### Indium-doped crystals: calculated maximum gap near the Fermi level, change in volume per atom and distance to the site's neighbours

The table below collects the maximum gap near the Fermi level, change in volume per atom and distance to the site's neighbours of 20 indium-doped crystals, all of which were calculated at the PBEsol level with the unnamed code.

```
crystal     crystal structure                      defect  max. gap near the Fermi level (eV)  change in volume (%)  mean distance to neighbours (Å)
YAl3B4O12                 R32  In-doped, cell of 40 atoms                                4.35                 4.965                            1.957
GeO2                 P4_12_12  In-doped, cell of 24 atoms                                3.01                 4.344                            2.032
CaGe2O5                  Pbam  In-doped, cell of 32 atoms                                2.64                 3.609                            2.105
SrSiO3                   C2/c  In-doped, cell of 30 atoms                                3.69                 3.029                            2.027
Mg2ZnO3                 P-3m1  In-doped, cell of 54 atoms                                2.77                 2.459                            2.189
Mg2GeO4                spinel  In-doped, cell of 56 atoms                                3.06                 2.144                            2.037
Ga2S3                    P6_1  In-doped, cell of 30 atoms                                1.62                 1.968                            2.467
ScZn3AlO6                 R3m  In-doped, cell of 44 atoms                                1.62                 1.844                            2.100
ZnCu2GeS4              Pmn2_1  In-doped, cell of 32 atoms                                0.51                 1.665                            2.446
Ga7As3P4                   R3  In-doped, cell of 28 atoms                                1.06                 1.661                            2.548
CdPtF6                    R-3  In-doped, cell of 32 atoms                                1.23                 1.545                            2.116
ZrO2                   Pca2_1  In-doped, cell of 24 atoms                                3.84                 1.224                            2.230
HfSnO4                P-42_1m  In-doped, cell of 24 atoms                                2.39                 1.090                            2.151
ZnHgS2                 P6_3mc  In-doped, cell of 32 atoms                                0.22                 0.987                            2.493
GaAs              zinc blende  In-doped, cell of 54 atoms                                0.36                 0.855                            2.581
Sc4C3                   I-43d  In-doped, cell of 28 atoms                                0.28                 0.651                            2.276
IrSnSe                 P2_1/c  In-doped, cell of 36 atoms                                0.45                 0.101                            2.725
SrTiO3       cubic perovskite  In-doped, cell of 40 atoms                                0.67                −0.091                            2.763
MgPb5Se4S2               C2/m  In-doped, cell of 48 atoms                                0.41                −0.533                            2.995
CdPbSeS                   R3m  In-doped, cell of 28 atoms                                0.36                −0.772                            2.716
```

In most of these crystals a larger change in volume per atom is matched by a smaller distance to the site's neighbours, although this holds as a tendency rather than a rule. One pair that goes against it is In-doped Ga2S3 and In-doped HfSnO4. Although In-doped Ga2S3 has the larger change in volume per atom, 1.968 % compared with 1.090 %, its distance to the site's neighbours of 2.467 Å is larger than the 2.151 Å of In-doped HfSnO4.